# The mean nearest-neighbour distance, density and formation energy of crystals of space group C2/c

The table below gives the mean nearest-neighbour distance, density and formation energy of 10 crystals of space group C2/c. All values come from PET-MAD-S 1.6 calculations carried out in UPET 0.3.1.

| crystal | mean nearest-neighbour distance (Å) | density (g/cm³) | formation energy (eV/atom) |
|---|---|---|---|
| Sc3GaN4 | 2.180 | 5.0 | -1.6900 |
| CsReN2F2 | 1.998 | 5.5 | -1.2491 |
| ScAlGaN3 | 2.065 | 5.3 | -1.2453 |
| ScGaInN3 | 2.160 | 6.8 | -0.7275 |
| TiSiGe | 2.563 | 5.5 | -0.4421 |
| InAuS3 | 2.414 | 6.1 | -0.3468 |
| Cd2As3I | 2.603 | 5.9 | -0.3355 |
| HfZn3AlGa2 | 2.756 | 7.2 | -0.1681 |
| NaSi | 2.673 | 1.8 | -0.0733 |
| SiGe | 2.379 | 3.9 | -0.0012 |

Among these crystals, HfZn3AlGa2 has the largest mean nearest-neighbour distance, 2.756 Å, and CsReN2F2 the smallest, 1.998 Å. A higher formation energy tends to go with a larger mean nearest-neighbour distance in this table. SiGe and Cd2As3I depart from the trend. With a formation energy of -0.0012 eV/atom, SiGe exceeds Cd2As3I (-0.3355 eV/atom), yet the mean nearest-neighbour distance of SiGe, 2.379 Å, is smaller than that of Cd2As3I, 2.603 Å.